I computed effective electron mass and effective hole mass for 8 crystals that contain nitrogen with PBEsol, using Quantum ESPRESSO. The results are in the table. The structures were relaxed beforehand with PBE. Unlike the other columns, the mean atomic mass needs no calculation. The formula gives it.

```
crystal	electron mass (mₑ)	mean atomic mass (u)	hole mass (mₑ)
NaCNO (R3m)	0.660	16.3	2.6
B4P3N (P-43m)	0.444	18.8	0.3
ScAl2GaN4 (Cm)	0.279	28.1	1.7
YAlN2 (R-3m)	0.315	36.0	0.4
ScAlInN3 (Cm)	0.244	38.1	0.6
Sc2GaInN4 (P3m1)	0.199	41.3	0.6
YGaN2 (R-3m)	0.412	46.7	0.6
YInN2 (R-3m)	0.157	57.9	0.4
```

The effective electron mass ranges from 0.157 mₑ for YInN2 to 0.660 mₑ for NaCNO. Crystals with a larger effective electron mass mostly have a lower mean atomic mass. YGaN2 and ScAl2GaN4 go against this. YGaN2 has the larger effective electron mass (0.412 mₑ against 0.279 mₑ), yet its mean atomic mass is higher: 46.7 u against 28.1 u.